# Calculated energy above the bulk and mean nearest-neighbour distance for sheets that contain germanium

All 9 sheets that contain germanium in the table were run through VASP 6.6.1 with rev-vdW-DF2 to obtain their energy above the bulk and mean nearest-neighbour distance.

```
crystal            form  energy above the bulk (J/m²)  mean nearest-neighbour distance (Å)
La2GeBr2       3 layers                          0.19                                 3.07
GeIBr          3 layers                          0.24                                 2.90
Ge2Sb2Se5      2 layers                          0.33                                 2.81
GeTeSe         2 layers                          0.43                                 2.69
Ge3TeSeS   single layer                          0.94                                 2.61
GeSe           4 layers                          0.50                                 2.57
GeSnSe2S2      2 layers                          0.31                                 2.54
GePbO2     single layer                          0.32                                 2.00
GeSiO3     single layer                          0.22                                 1.83
```

Plotted against each other, mean nearest-neighbour distance and energy above the bulk scatter without a clear trend in this set.